Longitudinal speed of sound, elastic constant C13, Debye temperature and elastic constant C44 for a set of crystals of space group R-3m

Values: longitudinal speed of sound, elastic constant C13, Debye temperature and elastic constant C44 of 16 crystals of space group R-3m, obtained from MACE-MPA-0 calculations run in MACE.

| crystal | longitudinal speed of sound (km/s) | C13 (GPa) | elastic Debye temperature (K) | C44 (GPa) |
|---|---|---|---|---|
| Sn5Te2Se3 | 3.388 | 35 | 196.68 | 34 |
| CuAg | 3.999 | 68 | 260.05 | 32 |
| NiAgPt2 | 4.184 | 120 | 273.08 | 46 |
| FePd4 | 4.599 | 97 | 308.37 | 48 |
| MnFe2Co | 4.870 | 51 | 356.18 | 49 |
| LiInS2 | 4.931 | 23 | 356.49 | 26 |
| CoCuS2 | 5.110 | 61 | 350.58 | 22 |
| TiCo4W | 5.421 | 130 | 408.28 | 81 |
| SrMgS2 | 5.584 | 33 | 372.08 | 36 |
| Ni3Pd | 5.737 | 122 | 433.62 | 80 |
| Hf4NbN5 | 5.934 | 216 | 460.15 | 151 |
| Ga2In3N5 | 6.146 | 97 | 490.49 | 88 |
| ScSiO | 6.268 | 46 | 498.80 | 58 |
| CrMoN2 | 6.667 | 162 | 533.80 | 121 |
| Sc3In2N5 | 7.269 | 82 | 607.16 | 88 |
| Mg3ZnO4 | 7.995 | 74 | 710.30 | 74 |

The elastic constant C44 ranges from 22 GPa for CoCuS2 to 151 GPa for Hf4NbN5. Where the Debye temperature is higher, the elastic constant C44 tends to be higher too.

Mg3ZnO4 goes against this: its Debye temperature is higher than that of Hf4NbN5 (710.30 K against 460.15 K), yet its elastic constant C44 is lower (74 GPa against 151 GPa). The 4 crystals that contain nitrogen have a mean elastic constant C44 of 112 GPa, the others one of 49 GPa.